Point defects in crystals that contain nickel compared by distance to the site's neighbours, density of states near the Fermi level and change in volume per atom

Calculated values of distance to the site's neighbours, density of states near the Fermi level and change in volume per atom are tabulated for 19 point defects in crystals that contain nickel. The method is PBEsol and the unnamed program.

| crystal | crystal structure | defect | mean distance to neighbours (Å) | DOS within 0.4 eV of the Fermi level (states/eV per atom) | change in volume (%) |
|---|---|---|---|---|---|
| Co2NiSi6 | P-3m1 | 16.7% As | 2.36 | 0.28 | 4.23 |
| HfNiSi2 | Pmn2_1 | 25% Al | 2.60 | 0.43 | 5.51 |
| NiCu | R-3m | 12.5% Li | 2.49 | 0.82 | 0.35 |
| NiGe | Pnma | 12.5% Fe | 2.53 | 0.36 | -0.42 |
| Al3Ni2 | P-3m1 | Hg-doped, cell of 30 atoms | 2.73 | 0.31 | 1.45 |
| Ta3NiSi4 | Pm | 25% As | 2.63 | 0.47 | 4.59 |
| Al3Ni | Cmmm | 25% Pd | 2.75 | 0.39 | 2.04 |
| NiCuO4 | Imma | Co-doped, cell of 24 atoms | 1.84 | 0.59 | -0.21 |
| Ti3Ni13 | P-6m2 | Fe-doped, cell of 48 atoms | 2.51 | 1.06 | 0.16 |
| Ni3IrSi4 | Pm | 25% Al | 2.49 | 0.28 | 0.08 |
| Ni2Ge | P6_3/mmc | Co-doped, cell of 36 atoms | 2.59 | 0.59 | -0.13 |
| NbAl5Ni2 | I4/mmm | Fe-doped, cell of 32 atoms | 2.55 | 0.32 | -0.20 |
| NiAuSn6Bi2 | C2 | 5.56% In | 3.04 | 0.44 | -0.19 |
| CaNi4O8 | R-3m | Ag-doped, cell of 26 atoms | 2.12 | 0.53 | 4.55 |
| MnNi3 | Cu3Au type | Fe-doped, cell of 32 atoms | 2.48 | 1.16 | 0.20 |
| ThNi2Ge2 | I4/mmm | 10% Sb, +0.75% biaxial strain in the (001) plane | 2.58 | 0.57 | 1.18 |
| Co2NiPdGe4 | Pm | 25% Cu | 2.44 | 0.36 | 1.33 |
| Mn2Fe3Ni7 | Fmmm | 7.14% Ag | 2.58 | 1.04 | 3.12 |
| InNi | CsCl type | 25% Co | 2.68 | 0.58 | -0.25 |

The density of states near the Fermi level does not follow the distance to the site's neighbours in any evident way in these data. NiCu with 12.5% Li and NiGe with 12.5% Fe have nearly the same distance to the site's neighbours (2.49 Å and 2.53 Å) but clearly different densities of states near the Fermi level (0.82 states/eV per atom and 0.36 states/eV per atom). The extremes of distance to the site's neighbours are NiAuSn6Bi2 with 5.56% In with 3.04 Å and Co-doped NiCuO4 with 1.84 Å.